**Formation energies across crystals that contain tellurium**

We now look at 8 crystals that contain tellurium. Their formation energies, as given below, come from PBE calculations carried out in CP2K. We should keep in mind that the mean atomic mass comes from the formula alone, not from the calculations.

| crystal | structure | mean atomic mass (u) | formation energy (eV/atom) |
|---|---|---|---|
| HfTeO4 | Cmmm | 62 | -2.0769 |
| Sb4Te5Se | Cm | 120 | -0.1520 |
| TiWTe8 | P422 | 125 | -0.1603 |
| Ge3PbTe2SeS | Pm | 99 | -0.2663 |
| Ta3SnTe6 | P6_3/mcm | 143 | -0.2551 |
| K2ZnTe2 | Ibam | 80 | -0.9367 |
| Hg3Te2S | I-4m2 | 148 | -0.1395 |
| Sb4Te3Se3 | C2/m | 111 | -0.1749 |

The highest formation energy in the table belongs to Hg3Te2S (-0.1395 eV/atom). The lowest formation energy belongs to HfTeO4 (-2.0769 eV/atom). Crystals with a higher mean atomic mass mostly have a higher formation energy as well, although this is a tendency rather than a strict rule. An exception appears with Ta3SnTe6 and Sb4Te5Se. The formation energy of Ta3SnTe6 is lower (-0.2551 eV/atom, against -0.1520 eV/atom for Sb4Te5Se), even though Ta3SnTe6 has the higher mean atomic mass (143 u, against 120 u).